## Crystals of space group Cm that contain bismuth: volume per atom, band gap and maximum zone-centre phonon frequency without LO shift

This table holds volume per atom, band gap and maximum zone-centre phonon frequency without LO shift for 6 crystals of space group Cm that contain bismuth, each obtained from PBEsol calculations run in VASP.

```
crystal      volume per atom (Å³)  band gap (eV)  max. phonon at Γ, no LO shift (cm⁻¹)
Ge2BiSbTe5                   30.6          0.000                                160.99
Al2InBiP2                    25.3          0.418                                429.66
GaBiO3                       12.9          2.025                                628.10
Bi2Sb2Te3S3                  28.8          0.532                                236.09
AlIn2BiAs2                   29.1          0.000                                335.65
TaNbBi2                      22.3          0.000                                216.22
```

Where the band gap is larger, the maximum zone-centre phonon frequency without LO shift is usually higher too. Counterexample: Bi2Sb2Te3S3, band gap 0.532 eV, maximum zone-centre phonon frequency without LO shift 236.09 cm⁻¹, against Al2InBiP2, band gap 0.418 eV, maximum zone-centre phonon frequency without LO shift 429.66 cm⁻¹. The band gap is larger for Bi2Sb2Te3S3, the maximum zone-centre phonon frequency without LO shift lower.